For 12 crystals that contain cadmium, the band gap, formation energy and volume per atom were obtained from PBEsol calculations carried out in VASP, and the results are compiled below. The mean atomic mass column is determined by the formula of each crystal, not by the calculations.

| crystal | structure | band gap (eV) | formation energy (eV/atom) | mean atomic mass (u) | volume per atom (Å³) |
|---|---|---|---|---|---|
| Cd2Pb2Te3Se | Pmmm | 0.00 | -0.325 | 137.6 | 29.030 |
| ErYInCd | F-43m | 0.00 | -0.502 | 120.8 | 25.428 |
| Cd3Te2Se | P6_3mc | 0.25 | -0.421 | 111.9 | 32.181 |
| Cs5Cd2As3 | I4/mmm | 0.00 | -0.173 | 111.4 | 34.717 |
| CaZnCdSb2 | P3m1 | 0.00 | -0.419 | 92.3 | 26.503 |
| MgCd3Cu8 | P-4m2 | 0.00 | -0.041 | 72.5 | 14.071 |
| Zn2Cd2TeS3 | Pm | 0.65 | -0.593 | 72.4 | 24.011 |
| Zn4CdSe3S2 | R3m | 1.19 | -0.678 | 67.5 | 22.204 |
| CdGe3S4 | R3m | 0.00 | -0.346 | 57.3 | 19.625 |
| Sc2CdS4 | spinel | 0.79 | -1.591 | 47.2 | 21.750 |
| Li6Ga5Cd | P3m1 | 0.00 | -0.343 | 41.9 | 15.068 |
| Mg5CdO6 | P-6m2 | 1.74 | -2.412 | 27.5 | 11.987 |

- With 34.717 Å³, the volume per atom of Cs5Cd2As3 is the largest in the set. The smallest volume per atom, 11.987 Å³, is calculated for Mg5CdO6.
- A higher mean atomic mass is generally accompanied by a larger volume per atom, although the trend is not strict.
- An exception is provided by MgCd3Cu8 and Sc2CdS4: MgCd3Cu8 has the higher mean atomic mass (72.5 u against 47.2 u), yet its volume per atom is smaller (14.071 Å³ against 21.750 Å³).